## Exercise: comparing lattice parameter a, effective hole mass and formation energy across crystals of space group P-6m2 that contain sulfur

Let us work through a set of 7 crystals of space group P-6m2 that contain sulfur. Their lattice parameter a, effective hole mass and formation energy were calculated with VASP 6.6.1 at the rev-vdW-DF2 level and are listed below. The mean atomic mass is not a result of the calculations. It follows directly from the chemical formula.

```json
[
  {"crystal": "CdSnS2", "a (Å)": 4.1299, "hole mass (mₑ)": 0.9, "mean atomic mass (u)": 73.8, "formation energy (eV/atom)": -0.355},
  {"crystal": "GaBS2", "a (Å)": 3.2868, "hole mass (mₑ)": 0.8, "mean atomic mass (u)": 36.2, "formation energy (eV/atom)": -0.455},
  {"crystal": "ZnSnS2", "a (Å)": 3.8398, "hole mass (mₑ)": 1.2, "mean atomic mass (u)": 62.1, "formation energy (eV/atom)": -0.516},
  {"crystal": "BePbS2", "a (Å)": 3.6006, "hole mass (mₑ)": 0.9, "mean atomic mass (u)": 70.1, "formation energy (eV/atom)": -0.600},
  {"crystal": "W3MoS8", "a (Å)": 3.1662, "hole mass (mₑ)": 0.7, "mean atomic mass (u)": 75.3, "formation energy (eV/atom)": -0.987},
  {"crystal": "WMoS4", "a (Å)": 3.1683, "hole mass (mₑ)": 0.7, "mean atomic mass (u)": 68.0, "formation energy (eV/atom)": -1.004},
  {"crystal": "WMo3S8", "a (Å)": 3.1678, "hole mass (mₑ)": 0.8, "mean atomic mass (u)": 60.7, "formation energy (eV/atom)": -1.022}
]
```

The lattice parameter a ranges from 3.1662 Å for W3MoS8 up to 4.1299 Å for CdSnS2. Comparing the columns, crystals with a larger effective hole mass mostly have a larger lattice parameter a as well. Compare ZnSnS2 and CdSnS2. ZnSnS2 has the larger effective hole mass, 1.2 mₑ against 0.9 mₑ. But its lattice parameter a, 3.8398 Å, is smaller than the 4.1299 Å of CdSnS2. Splitting the table helps here. The 3 crystals that contain molybdenum average 3.1674 Å in lattice parameter a, while the rest average 3.7143 Å.